## Computed electron affinity, band gap and surface energy for a set of films with (001) faces

The table below collects the electron affinity, band gap and surface energy of 8 films with (001) faces, all of which were calculated with PBEsol in GPAW.

| crystal | crystal structure | film | electron affinity (eV) | band gap (eV) | surface energy (J/m²) |
|---|---|---|---|---|---|
| YWN3(001) | C2/c | 5.8 Å | 3.7 | 1.65 | 1.4 |
| PbS(001) | rock salt | 8.9 Å | 3.6 | 0.84 | 0.3 |
| KSbO2(001) | C2/c | 6.9 Å | 2.6 | 1.88 | 0.3 |
| BaO2(001) | I4/mmm | 10.1 Å | 2.2 | 2.15 | 0.3 |
| BaH2(001) | Pnma | 3.9 Å | 1.3 | 2.41 | 0.5 |
| RbCl(001) | rock salt | 16.3 Å | 1.2 | 4.81 | 0.1 |
| NaH(001) | rock salt | 11.9 Å | 0.9 | 3.28 | 0.2 |
| K2MgH2F2(001) | I4/mmm | 13.3 Å | 0.7 | 3.58 | 0.1 |

Looking across the table, the band gap is mostly smaller where the electron affinity is larger, even if this does not hold for every pair of crystals. YWN3(001) runs against this tendency: its electron affinity of 3.7 eV is larger than that of PbS(001) (3.6 eV), yet its band gap, 1.65 eV, is larger than the 0.84 eV found for PbS(001).